# Calculated band gaps for crystals of three elements

For 13 crystals of three elements, band gaps were computed using WC in ABINIT 10.8.3, and the results are collected below. Before these calculations, all structures had been relaxed using PBEsol. The column for mean atomic mass is taken from the formula of each crystal.

```
crystal,band gap (eV),mean atomic mass (u)
LaYO3 (P3m1),3.997,55
HfTi3O8 (P2),2.788,38
Zn3BeSe4 (P-43m),1.821,65
MgZn3O4 (Cm),1.298,36
MgCd2Te3 (P3m1),1.022,105
Al4Sb3As (P3m1),0.231,69
Cr2WSi6 (C222),0.157,51
HfCrC2 (P4/mmm),0.000,64
Nb2CN (P-3m1),0.000,53
Si4Ge3Sn (P3m1),0.000,56
Al3P2N (P3m1),0.000,26
Ga3P2N (P3m1),0.000,48
In3P2N (P3m1),0.000,70
```

The band gap and the mean atomic mass do not follow each other in any clear way here.